For 9 crystals that contain selenium, I ran PET-OMat-S+D3(BJ) calculations in UPET 0.3.1 and collected the density and mean nearest-neighbour distance in the table below. The mean atomic mass is not a calculated result. It follows directly from the chemical formula.

\begin{tabular}{lrrrr}
\hline
crystal & structure & density (g/cm³) & mean nearest-neighbour distance (Å) & mean atomic mass (u) \\
\hline
Sb4Te3Se3 & C2/m & 6.34 & 2.893 & 110.68 \\
ZrSe2 & P2\_1/c & 6.14 & 2.684 & 83.06 \\
YBiSe2S & R3m & 6.03 & 2.783 & 97.58 \\
RbLiSe & P4/nmm & 3.73 & 2.888 & 57.13 \\
ZrSn3Se5S3 & Pm & 5.33 & 2.630 & 78.20 \\
Mo2SeS3 & C2/m & 5.62 & 2.418 & 61.18 \\
Ga2TeSe & Cm & 5.26 & 2.510 & 86.50 \\
In2Sb2Te5Se & P1 & 6.63 & 2.910 & 119.01 \\
Mo2SeS3 & Imm2 & 5.64 & 2.417 & 61.18 \\
\hline
\end{tabular}

There is a tendency for the density to be higher where the mean atomic mass is higher. The trend breaks for Ga2TeSe and Mo2SeS3 (Imm2). Although Ga2TeSe has the higher mean atomic mass of the two (86.50 u and 61.18 u), its density is lower, at 5.26 g/cm³ against 5.64 g/cm³. Although the atoms in Ga2TeSe are heavier, Ga2TeSe has the lower density because they take up more room, 27.30 Å³ per atom compared with 18.03 Å³ for Mo2SeS3 (Imm2). Since density is mean atomic mass over volume per atom, that accounts for it fully. In2Sb2Te5Se has the highest density in the table at 6.63 g/cm³, and RbLiSe the lowest density at 3.73 g/cm³.

Not all of these crystals are necessarily possible to make, and calculations like these cannot decide that. Some exist only on paper.